## Computed maximum gap near the Fermi level and maximum shift of a host atom across point defects in crystals that contain indium

For each of 9 point defects in crystals that contain indium, the maximum gap near the Fermi level and maximum shift of a host atom were calculated with r2SCAN, using VASP, and are entered in the table.

| crystal | crystal structure | defect | max. gap near the Fermi level (eV) | max. shift of a host atom (Å) |
|---|---|---|---|---|
| AlGaIn3As5 | R3m | As vacancy (next to 1 Al and 3 In), cell of 29 atoms | 0.27 | 0.4 |
| In5As4P | R3m | As vacancy (site 3 of 4), cell of 29 atoms | 0.29 | 0.4 |
| Al2GaIn3As6 | P3m1 | H interstitial, cell of 37 atoms | 0.36 | 0.6 |
| Ga3In2N5 | R3m | In-on-Ga antisite (site 3 of 3), cell of 30 atoms | 0.50 | 0.2 |
| Ga2In2AsP3 | R3m | As-on-P antisite (next to 4 Ga), cell of 32 atoms | 0.66 | 0.1 |
| Sc3InN4 | Pm-3m | In-on-Sc antisite, cell of 32 atoms | 0.94 | 0.1 |
| Sc5InN6 | P-3m1 | In-on-Sc antisite (site 3 of 3), cell of 36 atoms | 1.08 | 0.1 |
| AlInAsP | P3m1 | Al-on-In antisite (site 3 of 3), cell of 36 atoms | 1.46 | 0.2 |
| Al5InN6 | R3 | N vacancy (site 4 of 4), cell of 23 atoms | 2.45 | 0.1 |

The maximum gap near the Fermi level broadly runs against the maximum shift of a host atom: a larger maximum shift of a host atom usually comes with a smaller maximum gap near the Fermi level. Against the trend, the Al-on-In antisite in AlInAsP has a maximum gap near the Fermi level of 1.46 eV, larger than the 0.66 eV of the As-on-P antisite in Ga2In2AsP3, even though its maximum shift of a host atom of 0.2 Å is larger than the 0.1 Å of the As-on-P antisite in Ga2In2AsP3. The largest maximum gap near the Fermi level in the table is that of the N vacancy in Al5InN6 (2.45 eV), the smallest that of the As vacancy in AlGaIn3As5 (0.27 eV).